# Table of band gaps, crystals that contain indium

Calculated band gaps for 12 crystals that contain indium follow. Method: PW91, program: GPAW 26.7.0. Before this step, each structure was relaxed with r2SCAN. Mean atomic mass follows directly from composition and needs no calculation.

<table>
<tr><th>crystal</th><th>structure</th><th>mean atomic mass (u)</th><th>band gap (eV)</th></tr>
<tr><td>InCuAgAu</td><td>Pmm2</td><td>121</td><td>0.00</td></tr>
<tr><td>AlIn3Sb4</td><td>Cm</td><td>107</td><td>0.00</td></tr>
<tr><td>AlGa3In2Sb6</td><td>Cm</td><td>100</td><td>0.00</td></tr>
<tr><td>GaInTeSe</td><td>P2/m</td><td>98</td><td>0.00</td></tr>
<tr><td>GaInAg2Se4</td><td>I-4</td><td>90</td><td>0.15</td></tr>
<tr><td>AlGa3In2As6</td><td>Cm</td><td>76</td><td>0.23</td></tr>
<tr><td>Y3In4N7</td><td>C2/m</td><td>59</td><td>1.17</td></tr>
<tr><td>YInN2</td><td>P-3m1</td><td>58</td><td>0.77</td></tr>
<tr><td>YInN2</td><td>P3m1</td><td>58</td><td>1.24</td></tr>
<tr><td>AlGaInBP4</td><td>Pm</td><td>43</td><td>0.75</td></tr>
<tr><td>Al2In3BN6</td><td>P3m1</td><td>41</td><td>0.63</td></tr>
<tr><td>InAgSi2O6</td><td>I-42m</td><td>37</td><td>0.29</td></tr>
</table>

For the 3 crystals that contain yttrium, the mean band gap comes to 1.06 eV. The other crystals give 0.23 eV. As a rule, the mean atomic mass is lower in crystals whose band gap is larger. Y3In4N7 and InAgSi2O6 break the pattern. Band gap: 1.17 eV for Y3In4N7, 0.29 eV for InAgSi2O6. Mean atomic mass: 59 u for Y3In4N7, 37 u for InAgSi2O6, so the mean atomic mass of Y3In4N7 is higher. Band gaps from PW91 are usually smaller than measured ones.